Crystals of space group Fm-3m, density and elastic constant C44

Listed below are density and elastic constant C44 of 9 crystals of space group Fm-3m. All values were calculated with PET-OMAD-S using UPET.

```
crystal     density (g/cm³)  C44 (GPa)
AgW2O6                8.315       58.3
Rb2NaInF6             4.264       19.0
Cs2SeBr6              4.504        8.4
LiPd7                10.966       79.6
NaSbF6                2.858        4.3
Sr2CuWSe6             6.213        2.4
Ag3Au                12.868       66.5
Rb2NbBiO6             6.748       77.7
Cs2InAgBr6            4.942        8.6
```

Of all entries, LiPd7 has the highest elastic constant C44 (79.6 GPa) and Sr2CuWSe6 the lowest (2.4 GPa). Density and elastic constant C44 tend to rise together in this table. Sr2CuWSe6 and Rb2NaInF6 go against this tendency. The density of Sr2CuWSe6 is 6.213 g/cm³ and that of Rb2NaInF6 is 4.264 g/cm³, but the elastic constant C44 of Sr2CuWSe6, 2.4 GPa, is lower than that of Rb2NaInF6, 19.0 GPa.